# Point defects in crystals that contain arsenic: distance to the site's neighbours and change in volume per atom

We ran PBE calculations in VASP for 15 point defects in crystals that contain arsenic. The table shows the resulting distance to the site's neighbours and change in volume per atom.

```
crystal,crystal structure,defect,mean distance to neighbours (Å),change in volume (%)
TiAs,P6_3/mmc,"Pb-doped, cell of 32 atoms",2.8281,1.77
Al4GaSb2As3,R3m,"Mg-doped, cell of 30 atoms",2.6655,0.70
ZnSnAsP,Pmm2,"Al-doped, cell of 32 atoms",2.4529,0.94
InAs,I-4m2,"12.5% S, −1% biaxial strain in the (001) plane",2.7039,0.64
AlIn2AsP2,P3m1,"Si-doped, cell of 24 atoms",2.5047,0.61
Al4B4Sb5As3,P3m1,"Ge-doped, cell of 48 atoms",2.2803,-0.40
W2As3,C2/m,16.7% Si,2.5661,-1.94
Ga5Sb2As2P,Imm2,10% Pb,2.8849,4.28
AlGa3InAs5,Imm2,10% Si,2.4339,-0.44
Ga6Sb2As3P,Pmm2,8.33% Sn,2.7194,3.00
Al3Ga3SbAs5,P3m1,"P-doped, cell of 36 atoms",2.4271,-0.71
RuSbAs,Pmn2_1,"Ge-doped, −1% biaxial strain in the (010) plane, cell of 24 atoms",2.5594,0.05
Al2Ga2BiAs3,Pm,"S-doped, cell of 32 atoms",2.5705,0.45
In4SbAsP2,R3m,25% Sn,2.7169,2.68
Al2AsP,P-4m2,"Te-doped, cell of 32 atoms",2.7143,1.88
```

- Compare the distance to the site's neighbours and change in volume per atom columns. Mostly, where the distance to the site's neighbours is larger, the change in volume per atom is larger too.
- Take S-doped Al2Ga2BiAs3 and Al-doped ZnSnAsP. The distance to the site's neighbours of S-doped Al2Ga2BiAs3 is larger (2.5705 Å vs. 2.4529 Å), but its change in volume per atom is smaller (0.45 % vs. 0.94 %). This goes against the trend.
- The mean distance to the site's neighbours is 2.5138 Å for the 7 crystals that contain aluminium. It is 2.6789 Å for the remaining crystals.